# Bulk modulus, formation energy and Young's modulus across crystals of space group Cm that contain nitrogen

Tabulated are calculated bulk modulus, formation energy and Young's modulus (MACE-MPA-0, MACE 0.3.16) for 15 crystals of space group Cm that contain nitrogen.

```
crystal      bulk modulus (GPa)  formation energy (eV/atom)  Young's modulus (GPa)
ZrHfN2O                     197                     −2.1912                    206
Sc4AlInN6                   202                     −1.4136                    332
Zr2Ta3NbN3                  234                     −1.0102                    238
TaV2N3                      291                     −0.9648                    306
Nb3V2N5                     330                     −0.9464                    349
Zr3NbWMoN6                  275                     −0.9453                    280
Sc3GaIn2N6                  124                     −0.8961                    130
HfTi2Nb3C5N                 289                     −0.8821                    441
ScAlGa3InN6                 140                     −0.7027                    175
AlInB4N6                    245                     −0.6027                    339
SiGeSN2                      85                     −0.5167                    131
ScGa3In2N6                  122                     −0.4812                    154
Al2B3P3N2                    87                     −0.3683                     91
Ga2In3As3N2                  68                     −0.0940                     71
VSb3N5                       61                      0.2390                     42
```

Crystals with a higher Young's modulus mostly have a higher bulk modulus as well. Compared with Zr3NbWMoN6, Sc4AlInN6 has a higher Young's modulus, 332 GPa against 280 GPa, but a lower bulk modulus, 202 GPa against 275 GPa.

A further exception is AlInB4N6: its Young's modulus is higher than that of TaV2N3 (339 GPa vs. 306 GPa), yet its bulk modulus is lower (245 GPa vs. 291 GPa). Extremes of bulk modulus: Nb3V2N5 at 330 GPa and VSb3N5 at 61 GPa. Averaged over the 4 crystals that contain niobium, the bulk modulus is 282 GPa. The remaining crystals average 147 GPa.